The densities of states near the Fermi level in this table were calculated for 9 crystals that contain cadmium with PBEsol. The calculations were run in FLEUR MaX-R8.1. The calculations start from structures that had been relaxed beforehand with PBE. The column for mean atomic mass needs no calculation, since it follows from the chemical formula.

```
crystal           mean atomic mass (u)  DOS within 0.2 eV of the Fermi level (states/eV per atom)
Lu6CdAu (Pm-3)                     170                                                      1.290
TlCdAg2 (Pmm2)                     133                                                      0.306
CdSb (rock salt)                   117                                                      0.565
YCd3 (Fm-3m)                       107                                                      0.340
Na4Tl3Cd (P-4m2)                   102                                                      0.280
CdPbS2 (P4/mmm)                     96                                                      0.139
GaCd3N (Pm-3m)                      84                                                      0.619
GaCd3C (Pm-3m)                      84                                                      0.379
LiCd (Fd-3m)                        60                                                      0.342
```

In this table, the mean atomic mass and the density of states near the Fermi level show no clear relation to each other. The density of states near the Fermi level is highest for Lu6CdAu and lowest for CdPbS2, with values of 1.290 states/eV per atom and 0.139 states/eV per atom.